The table below lists the surface energy and mean nearest-neighbour distance of 15 films that contain oxygen. All values were calculated with SevenNet-0 in SevenNet.

| crystal | crystal structure | film | surface energy (J/m²) | mean nearest-neighbour distance (Å) |
|---|---|---|---|---|
| MgTiBi2O6(11-20) | R-3 | 8.5 Å | 0.724 | 2.01 |
| TiIrO4(100) | Cmmm | 12.8 Å | 0.655 | 1.95 |
| HfSiO4(010) | Cmmm | 16.4 Å | 1.177 | 1.86 |
| RbAlO2(010) | Pna2_1 | 11.9 Å | 1.063 | 2.02 |
| Sr2ZrTiO6(100) | I4/m | 8.5 Å | 0.950 | 2.07 |
| Nb2CO(11-20) | P-6m2 | 9.0 Å | 1.602 | 2.15 |
| KLaHf2O6(100) | I-42m | 11.4 Å | 1.017 | 2.13 |
| SrTiO3(100) | I4/mcm | 11.1 Å | 0.883 | 2.01 |
| Si2P2O(010) | Cmc2_1 | 6.4 Å | 0.303 | 1.92 |
| MgZnO2(010) | Cm | 8.2 Å | 1.132 | 1.94 |
| IrO2(110) | rutile | 6.4 Å | 0.909 | 1.96 |
| BaTaSbO6(11-20) | P312 | 8.1 Å | 0.861 | 2.03 |
| LaSO(110) | Cmce | 13.4 Å | 0.719 | 2.24 |
| Sr2FeCuSO3(100) | P4/nmm | 5.8 Å | 0.725 | 2.15 |
| SiGeO4(100) | C2/m | 13.1 Å | 1.596 | 1.79 |

The largest mean nearest-neighbour distance in the table was found for LaSO(110), at 2.24 Å, while the smallest mean nearest-neighbour distance was that of SiGeO4(100), at 1.79 Å. The mean nearest-neighbour distance and the surface energy did not appear to be related in any clear way.